## Electron affinity, minimum direct gap and ionisation energy of films that contain silicon

The electron affinity, minimum direct gap and ionisation energy given here for 11 films that contain silicon were calculated, with PBE as the method and VASP 6.6.1 as the code. The relaxation of the structures was carried out with PBEsol, before the calculations reported here.

| crystal | crystal structure | film | electron affinity (eV) | minimum direct gap (eV) | ionisation energy (eV) |
|---|---|---|---|---|---|
| CdSiN2(11-20) | R3m | 7.8 Å | 4.552 | 0.6 | 5.10 |
| ZnSiS3(010) | Cc | 5.6 Å | 4.617 | 1.8 | 6.35 |
| SiGe(110) | zinc blende | 3.9 Å, H-capped | 2.810 | 2.2 | 4.97 |
| SrSiN2(010) | P2_1/c | 7.3 Å | 1.673 | 1.9 | 3.53 |
| MgSiO3(100) | C2/m | 20.7 Å | 3.185 | 3.3 | 6.48 |
| Al2SiGeO7(010) | Cm | 7.8 Å | 4.472 | 3.0 | 7.38 |
| SiO2(110) | C222_1 | 13.1 Å | 4.724 | 1.7 | 6.46 |
| ZnSiN2(11-20) | R3m | 7.7 Å | 4.284 | 1.2 | 5.49 |
| SiTe2(110) | I-42d | 20.0 Å | 4.485 | 1.0 | 5.39 |
| SiGeSnN4(010) | P2_1/m | 7.8 Å | 5.386 | 0.3 | 5.68 |
| Mg2Si2SO5(100) | – | 12 Å, S at the surface | 3.315 | 2.5 | 5.86 |

At the top of the range in minimum direct gap sits MgSiO3(100) with 3.3 eV, and at the bottom SiGeSnN4(010) with 0.3 eV. As a rule, the electron affinity tends to be smaller where the minimum direct gap is larger. Against the tendency, the electron affinity of Al2SiGeO7(010) is larger than that of SrSiN2(010) (4.472 eV against 1.673 eV), even though Al2SiGeO7(010) has the larger minimum direct gap (3.0 eV against 1.9 eV). A further exception is ZnSiS3(010) compared with ZnSiN2(11-20). The minimum direct gap of ZnSiS3(010) is larger (1.8 eV versus 1.2 eV), while its electron affinity is larger (4.617 eV versus 4.284 eV). Splitting the table helps here: 4 crystals contain oxygen, with a mean minimum direct gap of 2.6 eV, while the other crystals average 1.3 eV.